This table covers 9 crystals of space group R3m. The columns give mean nearest-neighbour distance and electronic permittivity, calculated with PBE in VASP 6.6.1.

| crystal | mean nearest-neighbour distance (Å) | electronic relative permittivity |
|---|---|---|
| VCu3SeS3 | 2.26 | 7.359 |
| TaCu3Se3S | 2.38 | 6.646 |
| TiSnPb2O6 | 2.09 | 6.638 |
| NbCu3SeS3 | 2.35 | 6.528 |
| TaCu3SeS3 | 2.35 | 6.200 |
| SrSnO2 | 2.23 | 5.805 |
| RbTaO3 | 2.12 | 5.152 |
| KIO3 | 2.06 | 3.504 |
| Rb2PtBr3Cl3 | 2.70 | 3.358 |

The electronic permittivity is highest for VCu3SeS3 (7.359) and lowest for Rb2PtBr3Cl3 (3.358). No clear link between the electronic permittivity and the mean nearest-neighbour distance appears here. For the 4 crystals that contain sulfur, the electronic permittivity averages 6.683. For the remaining crystals it averages 4.891.